**Crystals that contain carbon: densities**

I calculated the densities of 10 crystals that contain carbon with r2SCAN, using VASP, and collected the results in the table below. The mean atomic mass follows from the chemical formula alone, so it is not a computed result.

```
crystal,density (g/cm³),mean atomic mass (u)
Mg3TeC (Pm-3m),3.96,42.51
Si3Ge2C (Cmc2_1),3.99,40.25
Si2SnC (Fmm2),4.16,46.72
Al2TeC (I-42d),4.31,48.39
ZrHfAl4C5 (R3m),5.56,39.79
Ti2TaSiC4 (P3m1),5.77,44.10
Nb6C5S (P-31m),7.51,54.13
RuWC2 (P3m1),10.40,77.23
HfTa4NbC6 (P3m1),12.97,88.94
Ta3WC4 (C2/m),14.60,96.84
```

I see a tendency for crystals with a higher density to have a higher mean atomic mass too, with some exceptions. ZrHfAl4C5 has a higher density than Mg3TeC (5.56 g/cm³ against 3.96 g/cm³), yet its mean atomic mass is lower (39.79 u against 42.51 u). Mg3TeC is the less dense of the two even though its atoms are heavier. The reason is that they take up more room, 17.829 Å³ per atom against 11.883 Å³ for ZrHfAl4C5, and density is the mean atomic mass divided by the volume per atom.